Crystals of 5 elements: Poisson's ratio and volume per atom

This table gives calculated values of the Poisson's ratio and volume per atom for 8 crystals of 5 elements. All calculations were carried out with PET-OMat-S in UPET.

| crystal | structure | Poisson's ratio | volume per atom (Å³) |
|---|---|---|---|
| CeYZn2Cu2P4 | Pm | 0.297 | 18.22 |
| ZnCdCu4Ge2Se8 | Amm2 | 0.313 | 23.22 |
| K4Na2Al2As3P | Cm | 0.222 | 27.48 |
| AlIn5SbAs4P | Pm | 0.282 | 29.03 |
| Zn2CdHg3Te3S3 | Cm | 0.324 | 29.25 |
| In12BiSb2As3P6 | P1 | 0.277 | 29.89 |
| ZnCdCu4Pb2Te8 | Amm2 | 0.355 | 31.04 |
| Al3In5Sb6AsP | Pm | 0.277 | 31.68 |

Knowing the volume per atom of a crystal in this table tells us little about its Poisson's ratio. At the top of the range for Poisson's ratio is ZnCdCu4Pb2Te8, with 0.355. At the bottom is K4Na2Al2As3P, with 0.222. The mean Poisson's ratio is 0.331 among the 3 crystals that contain cadmium and 0.271 among the remainder. Some of the crystals considered here are hypothetical, and calculations of this sort do not reveal which of them could be made.